Calculated values of density and volume per atom follow for 8 crystals of space group P4/mmm. Method: PBE. Program: VASP. Mean atomic mass is not a calculated result. It follows from the formula.

\begin{tabular}{lrrr}
\hline
crystal & density (g/cm³) & mean atomic mass (u) & volume per atom (Å³) \\
\hline
AuOs3 & 20.4 & 191.9 & 15.6 \\
Hf2H5 & 11.3 & 51.7 & 7.6 \\
Rh & 10.4 & 102.9 & 16.5 \\
Tl2Se & 7.0 & 162.6 & 38.7 \\
YMgI2 & 4.8 & 91.8 & 31.7 \\
ZnBr3 & 2.7 & 76.3 & 46.7 \\
HoSiI4 & 2.6 & 116.8 & 74.2 \\
Li5GeF & 1.8 & 18.0 & 16.7 \\
\hline
\end{tabular}

Of the crystals listed, AuOs3 has the highest density (20.4 g/cm³). The lowest belongs to Li5GeF (1.8 g/cm³). A higher density tends to go with a smaller volume per atom, though not in every case. Tl2Se goes against this. Its density is higher than that of Li5GeF (7.0 g/cm³ against 1.8 g/cm³), yet its volume per atom is larger (38.7 Å³ against 16.7 Å³). Mean atomic mass explains it. For Tl2Se it is 162.6 u, for Li5GeF only 18.0 u. Since density is this mass divided by the volume per atom, Tl2Se ends up denser even with its larger volume per atom. Densities calculated with PBE are usually slightly too low, because the volumes are slightly too large.